## Crystals of three elements: calculated densities of states near the Fermi level

We report the densities of states near the Fermi level of 16 crystals of three elements, calculated at the rSCAN level with VASP. The geometries used here come from earlier relaxations with PBE. Unlike the other columns, the mean atomic mass follows from the composition.

<table>
<tr><th>crystal</th><th>structure</th><th>DOS within 0.2 eV of the Fermi level (states/eV per atom)</th><th>mean atomic mass (u)</th></tr>
<tr><td>FeNi2Pt</td><td>P4mm</td><td>1.040</td><td>92.08</td></tr>
<tr><td>Ni5CuBi2</td><td>Amm2</td><td>0.958</td><td>96.87</td></tr>
<tr><td>Co4PdPt</td><td>R-3m</td><td>0.943</td><td>89.54</td></tr>
<tr><td>Cu5Se2S3</td><td>R3m</td><td>0.837</td><td>57.19</td></tr>
<tr><td>MnGaCo2</td><td>Heusler</td><td>0.702</td><td>60.63</td></tr>
<tr><td>ScHF</td><td>half-Heusler</td><td>0.576</td><td>21.65</td></tr>
<tr><td>TiNbO4</td><td>Cmmm</td><td>0.575</td><td>34.13</td></tr>
<tr><td>TiMoN</td><td>I-4m2</td><td>0.511</td><td>52.61</td></tr>
<tr><td>TaNbO4</td><td>Cmmm</td><td>0.459</td><td>56.31</td></tr>
<tr><td>WMoN2</td><td>P-3m1</td><td>0.434</td><td>76.95</td></tr>
<tr><td>Hf2HgN2</td><td>P4mm</td><td>0.401</td><td>117.12</td></tr>
<tr><td>Co3NiSi4</td><td>R3</td><td>0.387</td><td>43.48</td></tr>
<tr><td>Hf4P3C</td><td>Pmmm</td><td>0.357</td><td>102.36</td></tr>
<tr><td>AuPdSn2</td><td>P-3m1</td><td>0.350</td><td>135.20</td></tr>
<tr><td>Cd2AsCl</td><td>R-3m</td><td>0.180</td><td>83.80</td></tr>
<tr><td>NiIrSi2</td><td>Pmn2_1</td><td>0.162</td><td>76.77</td></tr>
</table>

Among these crystals, FeNi2Pt has the highest density of states near the Fermi level (1.040 states/eV per atom) and NiIrSi2 the lowest (0.162 states/eV per atom). Across these crystals, the mean atomic mass gives little guide to the density of states near the Fermi level.